The table below gives the density of states near the Fermi level and work function for 10 films with (110) faces. All numbers come from PBE calculations run in SIESTA. The crystal structures had been relaxed with PBEsol before these calculations.

```
crystal       crystal structure    film  DOS within 0.2 eV of the Fermi level (states/eV per atom)  work function (eV)
MnZn(110)             CsCl type   8.3 Å                                                       0.87                4.37
AlNi(110)             CsCl type   8.1 Å                                                       0.49                4.56
Rh(110)                     fcc   5.3 Å                                                       2.31                4.43
AlPt(110)             CsCl type   6.5 Å                                                       0.41                4.64
Fe3Pd(110)                Fm-3m   8.3 Å                                                       0.90                4.46
Zr2HfN3(110)             I4/mmm   6.8 Å                                                       0.31                1.93
ZrRu(110)             CsCl type   6.9 Å                                                       0.81                3.92
MgTi(110)             CsCl type   7.1 Å                                                       1.71                3.62
Ti(110)                     fcc  11.5 Å                                                       1.52                2.64
TiAlRu2(110)            Heusler   4.3 Å                                                       1.10                4.37
```

AlPt(110) has a work function of 4.64 eV. This is the largest work function in the table. Zr2HfN3(110) has the smallest work function, at 1.93 eV. I could not find a clear trend between the density of states near the Fermi level and the work function in this table. The mean work function differs between two groups. It is 4.52 eV for the 3 crystals that contain aluminium. It is 3.62 eV for the others.